# Crystals of space group Amm2: density of states near the Fermi level, Fermi velocity and volume per atom

Each of the 8 crystals of space group Amm2 in the table was calculated with PBEsol in GPAW, and the table gives the resulting density of states near the Fermi level, Fermi velocity and volume per atom.

\begin{tabular}{lrrr}
\hline
crystal & DOS within 0.2 eV of the Fermi level (states/eV per atom) & mean Fermi velocity (×10⁵ m/s) & volume per atom (Å³) \\
\hline
Ca2InSb & 0.67 & 3.65 & 29.158 \\
AlInBi2 & 0.36 & 9.66 & 27.121 \\
MgScGe2 & 0.45 & 4.37 & 18.873 \\
YTaPt2 & 0.60 & 3.44 & 18.741 \\
Sc2SiGe & 0.50 & 4.44 & 18.110 \\
Ga3Au & 0.35 & 10.61 & 17.775 \\
CuPS2 & 0.32 & 5.32 & 15.400 \\
CuAu & 0.26 & 11.55 & 15.335 \\
\hline
\end{tabular}

Of all the entries, Ca2InSb reaches the largest volume per atom and CuAu the smallest, with 29.158 Å³ and 15.335 Å³ respectively. Crystals with a larger volume per atom tend to have a higher density of states near the Fermi level as well, though not in every case. A departure from this pattern is seen for AlInBi2 and YTaPt2. Their volumes per atom are 27.121 Å³ and 18.741 Å³, so AlInBi2 has the larger volume per atom, but the densities of states near the Fermi level are 0.36 states/eV per atom and 0.60 states/eV per atom, so the density of states near the Fermi level of AlInBi2 is lower.